Sulfur-doped crystals: substitution energy, change in volume per atom and distance to the site's neighbours

The substitution energy, change in volume per atom and distance to the site's neighbours given here for 7 sulfur-doped crystals come from PET-MAD-S 1.6 calculations in UPET.

```json
[
  {"crystal": "In3P2N", "crystal structure": "P3m1", "defect": "S-doped, cell of 24 atoms", "substitution energy (eV)": -2.274, "change in volume (%)": 4.3, "mean distance to neighbours (Å)": 2.6668},
  {"crystal": "In2SbN", "crystal structure": "P-4m2", "defect": "S-doped, cell of 32 atoms", "substitution energy (eV)": -2.115, "change in volume (%)": 3.6, "mean distance to neighbours (Å)": 2.7415},
  {"crystal": "La2TiMoN4", "crystal structure": "P-6m2", "defect": "S-doped, cell of 32 atoms", "substitution energy (eV)": 0.641, "change in volume (%)": 3.3, "mean distance to neighbours (Å)": 2.5459},
  {"crystal": "Ti4AlInC2", "crystal structure": "P-6m2", "defect": "S-doped, cell of 32 atoms", "substitution energy (eV)": -0.077, "change in volume (%)": 1.8, "mean distance to neighbours (Å)": 2.2864},
  {"crystal": "SiGe", "crystal structure": "Imm2", "defect": "S-doped, cell of 32 atoms", "substitution energy (eV)": 1.493, "change in volume (%)": 0.0, "mean distance to neighbours (Å)": 2.4635},
  {"crystal": "SrCu4As2", "crystal structure": "R-3m", "defect": "S-doped, cell of 28 atoms", "substitution energy (eV)": -0.473, "change in volume (%)": -0.5, "mean distance to neighbours (Å)": 2.4254},
  {"crystal": "InBr", "crystal structure": "Cmcm", "defect": "S-doped, cell of 24 atoms", "substitution energy (eV)": 0.925, "change in volume (%)": -3.7, "mean distance to neighbours (Å)": 2.8707}
]
```

Change in volume per atom and substitution energy tend to run opposite ways: a larger change in volume per atom mostly means a lower substitution energy. Against this, S-doped La2TiMoN4 has a larger change in volume per atom than S-doped SrCu4As2 (3.3 % against −0.5 %) but a higher substitution energy (0.641 eV against −0.473 eV). S-doped SiGe has the highest substitution energy in the table (1.493 eV), S-doped In3P2N the lowest substitution energy (−2.274 eV). Crystals that contain nitrogen (3 in the table) average −1.249 eV in substitution energy, the remaining ones 0.467 eV. Only neutral defects are considered, and atoms are exchanged with the pure elements in computing their energies.